The distance to the site's neighbours, density of states near the Fermi level and change in volume per atom shown here for 6 point defects in crystals that contain titanium were obtained by calculation, with HISS as the method and the unnamed code as the program.

```
crystal  crystal structure                      defect  mean distance to neighbours (Å)  DOS within 0.4 eV of the Fermi level (states/eV per atom)  change in volume (%)
Ti                     hcp  As-doped, cell of 36 atoms                            2.837                                                      0.622                 -0.94
Ti4As3               I-43d  Sc-doped, cell of 28 atoms                            2.778                                                      0.505                  1.38
Ti5Se4                I4/m   P-doped, cell of 27 atoms                            2.494                                                      0.474                 -0.22
Ti5Sn3            P6_3/mcm  Zr-doped, cell of 32 atoms                            3.215                                                      0.447                  0.98
Ti2Cu               I4/mmm                      20% Ni                            2.745                                                      0.363                 -1.19
TiCr2          cubic Laves  Nb-doped, cell of 24 atoms                            2.845                                                      0.349                  0.51
```

The density of states near the Fermi level and the distance to the site's neighbours do not appear to be connected in any evident way here. No crystal in the table exceeds As-doped Ti in density of states near the Fermi level, which reaches 0.622 states/eV per atom there, and none falls below Nb-doped TiCr2, at 0.349 states/eV per atom.